### Computed densities of selected crystals that contain hydrogen

For 12 crystals that contain hydrogen, densities were computed at the PBE level using the unnamed code and are summarized in the table. The mean atomic mass is not a calculated quantity. It follows directly from the chemical formula.

| crystal | structure | density (g/cm³) | mean atomic mass (u) |
|---|---|---|---|
| LiH3 | P4/mmm | 0.4 | 2.5 |
| NaH2 | P-6m2 | 1.1 | 8.3 |
| CaH3 | P4/mbm | 1.1 | 10.8 |
| GaH3 | P6_3/mcm | 2.5 | 18.2 |
| HCl | P6/mmm | 2.5 | 18.2 |
| HF | CsCl type | 2.7 | 10.0 |
| Ti3H2 | P-62m | 4.4 | 29.1 |
| In3B2H3 | P6/mmm | 4.6 | 46.1 |
| Hg2H3F | P4mm | 5.2 | 70.5 |
| SbH2 | fluorite | 5.6 | 41.3 |
| CoH | rock salt | 7.8 | 30.0 |
| Cu6Au2H | Pmmm | 11.5 | 86.2 |

Cu6Au2H has the highest density in the table (11.5 g/cm³), and LiH3 has the lowest density (0.4 g/cm³). In most cases the mean atomic mass is higher where the density is higher. Compared with In3B2H3, CoH has a higher density (7.8 g/cm³ against 4.6 g/cm³), while its mean atomic mass is lower (30.0 u against 46.1 u). Although its atoms are heavier, In3B2H3 is less dense than CoH because each atom takes up more room (16.81 Å³ against 6.36 Å³). Density being the mean atomic mass over the volume per atom, the volume difference outweighs the mass difference.

Measured volumes are usually slightly smaller than those from PBE, which makes the computed densities slightly too low.